Computed volumes per atom for crystals of three elements

The following 15 crystals of three elements are shown with volumes per atom. The calculations used r2SCAN+rVV10 and were run in the unnamed plane-wave code. The mean atomic mass is not a calculated result. It follows from the formula.

```
crystal,structure,volume per atom (Å³),mean atomic mass (u)
CdSiP2,P3m1,21.482,50.6
Cu2SiS3,Cmc2_1,17.250,41.9
Al3Co4Si,R3,11.356,43.1
Al3NiRu2,Pmmm,12.703,57.0
SrNiS3,P6_3/mmc,19.909,48.5
ZnPbP2,I-42d,23.571,83.6
Nb6AlGa,Pm-3,17.160,81.8
LiCo2Si,Heusler,9.821,38.2
Mo2Se3S,P-3m1,19.980,76.8
Ga4GeTe7,P-3m1,27.165,103.7
Hf3SnS8,P-3m1,22.551,75.9
W4Te5Se3,Cm,23.912,134.2
NbMoS4,Cm,18.663,52.8
BaCoF6,R-3m,13.717,38.8
GaInTe2,I222,29.935,109.9
```

In general, the larger the volume per atom, the higher the mean atomic mass. Not every pair fits. For CdSiP2 the volume per atom is 21.482 Å³, for Nb6AlGa it is 17.160 Å³, so CdSiP2 has the larger volume per atom. Its mean atomic mass, 50.6 u, is still lower than that of Nb6AlGa, 81.8 u. Cu2SiS3 against Al3NiRu2 is a further exception. For Cu2SiS3 the volume per atom is 17.250 Å³, for Al3NiRu2 it is 12.703 Å³, so Cu2SiS3 has the larger volume per atom. The mean atomic mass of Cu2SiS3 is 41.9 u, which is lower than 57.0 u.